**Crystals that contain aluminium compared by mean nearest-neighbour distance and band gap**

Calculations with RPBE, run in VASP, supplied the mean nearest-neighbour distance and band gap of the 8 crystals that contain aluminium collected in the table below. The mean atomic mass does not come from the calculations at all but simply from the composition in the formula.

```
crystal,structure,mean atomic mass (u),mean nearest-neighbour distance (Å),band gap (eV)
AlBO3,R-3c,17.16,1.51,5.850
YAlO3,P6_3/mmc,32.78,1.96,3.562
AlGa2InPN3,Pm,44.28,2.05,0.000
ScAlN2,P4/mmm,24.99,2.18,0.812
AlCo,CsCl type,42.96,2.49,0.000
CaAl9Pt2,P6/mmm,56.09,2.65,0.000
Ti2TaAl5,P4/mmm,51.45,2.81,0.000
BaAl4,I4/mmm,49.05,2.89,0.000
```

As a rule, crystals with a larger mean nearest-neighbour distance here have a smaller band gap, though the pattern is not without exceptions. The trend does not always hold. ScAlN2 has a larger mean nearest-neighbour distance than AlGa2InPN3 (2.18 Å against 2.05 Å), yet its band gap is larger: 0.812 eV compared with 0.000 eV. The mean nearest-neighbour distance spans a range from 1.51 Å for AlBO3 up to 2.89 Å for BaAl4.